**Maximum shift of a host atom and gap between filled and empty levels, oxygen interstitials in crystals that contain arsenic**

For 20 oxygen interstitials in crystals that contain arsenic, maximum shift of a host atom and gap between filled and empty levels as calculated with PBEsol using VASP.

| crystal | crystal structure | defect | max. shift of a host atom (Å) | gap between filled and empty levels (eV) |
|---|---|---|---|---|
| Al2AsPO8 | I-4 | O interstitial, cell of 25 atoms | 1.26 | 3.25 |
| AlAsO4 | I-4 | O interstitial, cell of 31 atoms | 0.77 | 2.89 |
| B6As | R-3m | O interstitial, cell of 57 atoms | 0.42 | 2.38 |
| Al4AsP3 | I-42m | O interstitial, −0.5% biaxial strain in the (001) plane, cell of 41 atoms | 0.44 | 1.45 |
| Al2GaAsP2 | Imm2 | O interstitial, cell of 31 atoms | 0.45 | 1.44 |
| Al2AsP | P-4m2 | O interstitial, cell of 33 atoms | 0.44 | 1.31 |
| AlAs | zinc blende | O interstitial, cell of 33 atoms | 0.74 | 1.22 |
| Al2InAsP2 | P3m1 | O interstitial, cell of 25 atoms | 0.40 | 1.08 |
| CdAs2O6 | P-31m | O interstitial, cell of 28 atoms | 0.81 | 1.01 |
| AlGa2As3 | Imm2 | O interstitial, cell of 31 atoms | 0.48 | 0.95 |
| Al4Sb3As | P-43m | O interstitial, cell of 33 atoms | 0.56 | 0.80 |
| NaZnAs | P4/nmm | O interstitial, cell of 25 atoms | 0.56 | 0.45 |
| KSnAs | P6_3mc | O interstitial, cell of 25 atoms | 0.33 | 0.40 |
| Al3SbAsP | P3m1 | O interstitial, cell of 25 atoms | 0.41 | 0.25 |
| GaIn2As2P | P-4m2 | O interstitial, cell of 25 atoms | 0.45 | 0.21 |
| AlIn2Sb2As | P3m1 | O interstitial, cell of 25 atoms | 0.47 | 0.02 |
| Ga2InAs2N | P3m1 | O interstitial, cell of 25 atoms | 0.51 | 0.00 |
| Al2SbAs | R3m | O interstitial, cell of 29 atoms | 0.58 | 0.00 |
| Al5InAs6 | Cm | O interstitial, cell of 37 atoms | 0.56 | 0.00 |
| In3AsPN | Imm2 | O interstitial, cell of 31 atoms | 0.62 | 0.00 |

The largest maximum shift of a host atom belongs to the O interstitial in Al2AsPO8 at 1.26 Å, the smallest maximum shift of a host atom to the O interstitial in KSnAs at 0.33 Å. Maximum shift of a host atom shows no clear dependence on gap between filled and empty levels among these crystals. Averaged over the 3 crystals that contain oxygen, maximum shift of a host atom is 0.95 Å. The remaining crystals average 0.50 Å.